Density of states near the Fermi level and volume per atom across a set of crystals of four elements

None of the values in this table are measured. The density of states near the Fermi level and volume per atom of these 9 crystals of four elements come from PBEsol calculations carried out in VASP 6.6.1.

| crystal | structure | DOS within 0.2 eV of the Fermi level (states/eV per atom) | volume per atom (Å³) |
|---|---|---|---|
| ZrV2PbO6 | Fm-3m | 0.55 | 10.9 |
| GaBPN | Cm | 0.14 | 12.0 |
| MgMnGe2N4 | Cm | 0.15 | 13.1 |
| AlBSbN | P3m1 | 0.11 | 14.5 |
| Hf2ZnCuSi4 | P-4m2 | 0.15 | 15.0 |
| ZrHf2TaSi4 | Pmmm | 0.51 | 16.7 |
| SrPd2SbAs | I4mm | 0.38 | 21.3 |
| ZnHg2TeSe2 | Immm | 0.46 | 22.8 |
| Ga3BiSbP | P3m1 | 0.10 | 26.6 |

The highest density of states near the Fermi level in the table belongs to ZrV2PbO6, at 0.55 states/eV per atom, and the lowest to Ga3BiSbP, at 0.10 states/eV per atom. If you look for a link between volume per atom and density of states near the Fermi level in these data, you will not find a clear one. Among the crystals that contain nitrogen, of which there are 3, the density of states near the Fermi level averages 0.13 states/eV per atom. The rest of the table averages 0.36 states/eV per atom.